**Fermi velocity and lattice parameter a in crystals of space group Fd-3m**

For 13 crystals of space group Fd-3m I computed the Fermi velocity and lattice parameter a using r2SCAN as implemented in GPAW. The values are collected below.

\begin{tabular}{lrr}
\hline
crystal & mean Fermi velocity (×10⁵ m/s) & a (Å) \\
\hline
ZnCd & 15.795 & 6.6478 \\
ZnAu & 14.989 & 6.3654 \\
ZnAg & 14.672 & 6.3235 \\
ZnAl & 13.631 & 6.3285 \\
ZnCu & 13.540 & 5.8590 \\
MgZn & 11.290 & 6.5006 \\
LiCd & 10.884 & 6.6680 \\
LiZn & 10.655 & 6.1084 \\
MgAl & 10.436 & 6.7071 \\
LiTl & 7.693 & 7.0263 \\
LiSi & 6.887 & 6.2341 \\
LiPb & 6.524 & 7.3966 \\
LiAl & 5.298 & 6.3569 \\
\hline
\end{tabular}

ZnCd has the highest Fermi velocity in the table, 15.795 ×10⁵ m/s, and LiAl the lowest, 5.298 ×10⁵ m/s. As far as I can tell, the Fermi velocity and the lattice parameter a vary independently in this table. Mean Fermi velocity: 13.510 ×10⁵ m/s over the 7 crystals that contain zinc, 7.954 ×10⁵ m/s over the rest.